# Crystals of space group Cmmm that contain tungsten: volume per atom and lattice parameter b

Here are the volume per atom and lattice parameter b for 7 crystals of space group Cmmm that contain tungsten. All values were calculated with revPBE, using SIESTA.

| crystal | volume per atom (Å³) | b (Å) |
|---|---|---|
| TiW | 16.428 | 4.5681 |
| Ti3WO8 | 11.123 | 6.7607 |
| TiWO4 | 11.206 | 6.9413 |
| WMo3O8 | 11.391 | 7.0404 |
| Ta3WO8 | 11.938 | 7.0973 |
| TaWO4 | 11.754 | 7.1166 |
| NbWO4 | 11.777 | 7.1230 |

Knowing the volume per atom of one of these crystals doesn't tell you much about its lattice parameter b. On average, the lattice parameter b is 6.0900 Å for the 3 crystals that contain titanium and 7.0943 Å for the remaining ones. Of all the crystals here, NbWO4 has the largest lattice parameter b (7.1230 Å), while TiW has the smallest (4.5681 Å).